**Calculated maximum atomic spin moment and maximum gap near the Fermi level for point defects in crystals that contain tin**

For this exercise we calculated the maximum atomic spin moment and maximum gap near the Fermi level of 9 point defects in crystals that contain tin with LDA, using GPAW, and collected the results in the table.

| crystal | crystal structure | defect | max. spin moment of an atom (μB) | max. gap near the Fermi level (eV) |
|---|---|---|---|---|
| TiTl4SnF12 | P-3m1 | Pb-doped, cell of 36 atoms | 0.28 | 2.59 |
| HfGeSn2O8 | Cmm2 | Sn vacancy (site 2 of 2), cell of 23 atoms | 0.42 | 2.31 |
| MgZnSn2O6 | R3 | Zn vacancy, cell of 39 atoms | 0.12 | 2.28 |
| Hf2SiSnO8 | I-4m2 | Bi-doped, cell of 48 atoms | 0.15 | 2.01 |
| GeSnO4 | Cmmm | Ge vacancy, cell of 23 atoms | 0.34 | 1.61 |
| SnO2 | P4_2/mnm | Sn vacancy, +3% biaxial strain in the (001) plane, cell of 23 atoms | 0.37 | 1.17 |
| SnC | zinc blende | Sn vacancy, cell of 31 atoms | 0.15 | 0.51 |
| Mg2SiSnN4 | I-4 | N interstitial, cell of 33 atoms | 0.20 | 0.50 |
| ZnCdSn2O6 | R3 | Cu-doped, cell of 40 atoms | 0.61 | 0.46 |

No crystal in the table exceeds Cu-doped ZnCdSn2O6 in maximum atomic spin moment (0.61 μB), and none falls below the Zn vacancy in MgZnSn2O6 (0.12 μB). We looked for a link between the maximum gap near the Fermi level and the maximum atomic spin moment in this table and found none that is clear. With a maximum gap near the Fermi level of 2.31 eV and 2.28 eV, the Sn vacancy in HfGeSn2O8 and the Zn vacancy in MgZnSn2O6 are almost alike in this respect. Their maximum atomic spin moment is not: 0.42 μB against 0.12 μB.